Band gap, density and mean nearest-neighbour distance in crystals that contain oxygen

For 13 crystals that contain oxygen, the band gap, density and mean nearest-neighbour distance given below were calculated with PBEsol using CP2K. The mean atomic mass is not a calculated result but follows from the chemical formula.

```
crystal      structure  band gap (eV)  density (g/cm³)  mean nearest-neighbour distance (Å)  mean atomic mass (u)
NbO              Pm-3m            0.0             7.34                               2.0984                 54.45
Ru3PbO8           Cmmm            0.0             7.65                               1.9738                 53.20
TaFePb2O6        Fm-3m            0.4             9.72                               2.1506                 74.72
Sr2PtTeO6         I4/m            0.4             7.14                               2.1596                 59.39
Hf2SiGeO8         C2/m            1.5             7.67                               1.8776                 48.81
LiInO2        P4_12_12            1.7             4.64                               1.9806                 38.44
SiGe3O8           Cmmm            1.7             5.59                               1.8449                 31.16
Hf2SiPbO8           P2            2.0             8.80                               1.9148                 60.02
SiSnN2O             Cc            2.2             4.20                               1.7500                 38.16
K2H4BrCl5O2         P1            2.3             1.77                               1.7677                 26.53
HfSiO4          I4_1md            3.3             7.39                               1.8129                 45.10
LuScTi2O7         C2/m            3.6             4.78                               1.8832                 38.88
SrHfO3            P4mm            3.8             7.64                               2.2026                 62.82
```

SrHfO3 has the largest mean nearest-neighbour distance in the table, at 2.2026 Å, and SiSnN2O the smallest, at 1.7500 Å. In most cases the mean nearest-neighbour distance is larger where the mean atomic mass is higher. The tendency does not hold for Hf2SiGeO8 and LiInO2: the mean atomic mass of Hf2SiGeO8 is higher (48.81 u against 38.44 u), while its mean nearest-neighbour distance is smaller (1.8776 Å against 1.9806 Å).

Band gaps calculated with PBEsol are usually smaller than measured ones.